Calculated formation energy and volume per atom for 9 crystals of space group P-3m1 follow. Method: PBEsol, program: the unnamed code. Unlike the other columns, mean atomic mass is fixed by the formula.

| crystal | formation energy (eV/atom) | volume per atom (Å³) | mean atomic mass (u) |
|---|---|---|---|
| SrCd2Si2 | -0.0299 | 24.39 | 73.72 |
| CoNi3Cu2Sn6 | -0.1908 | 17.14 | 89.53 |
| Ba3SrNb2O9 | -2.9862 | 15.46 | 55.29 |
| Ba5Ta2Nb2O15 | -3.0761 | 14.08 | 61.43 |
| Ca2CdO3 | -2.3997 | 13.27 | 40.09 |
| LaSc2N3 | -1.6821 | 13.21 | 45.14 |
| HfNbC2 | -0.3432 | 12.24 | 73.85 |
| LaAl2N3 | -0.9679 | 11.08 | 39.15 |
| Sc2AlN3 | -1.7695 | 10.20 | 26.49 |

At the top of the volume per atom range is SrCd2Si2 with 24.39 Å³. At the bottom is Sc2AlN3 with 10.20 Å³. The table shows a tendency for mean atomic mass to follow volume per atom. Crystals with a larger volume per atom mostly have a higher mean atomic mass. An exception: Ba3SrNb2O9 has a larger volume per atom than HfNbC2 (15.46 Å³, 12.24 Å³), while its mean atomic mass of 55.29 u is lower than the 73.85 u of HfNbC2. For the 3 crystals that contain nitrogen, the mean volume per atom comes to 11.50 Å³. The other crystals give 16.10 Å³.